The table lists the band gaps of 10 crystals of space group Imm2. The values were calculated with GLLB-SC in GPAW. All structures were first relaxed with PBEsol. The values were then calculated on these structures. The mean atomic mass comes from the formula alone, not from the calculations.

| crystal | mean atomic mass (u) | band gap (eV) |
|---|---|---|
| SiC | 20.05 | 0.59 |
| YScAlN3 | 33.81 | 2.07 |
| YScGaN3 | 40.93 | 2.63 |
| Al2GaAsP2 | 43.43 | 2.47 |
| YScInN3 | 48.45 | 2.91 |
| MgZn2SeS2 | 49.69 | 3.77 |
| Si3Ge2Sn | 58.04 | 0.59 |
| Cd5SeS4 | 76.93 | 2.02 |
| Mg2HgTe2Se | 97.23 | 1.99 |
| MgZnHgTe3 | 112.18 | 1.46 |

Going down the group gives the series YScAlN3 2.07 eV, YScGaN3 2.63 eV, YScInN3 2.91 eV. The band gap grows at every step. In this table, the band gap and the mean atomic mass show no clear relation.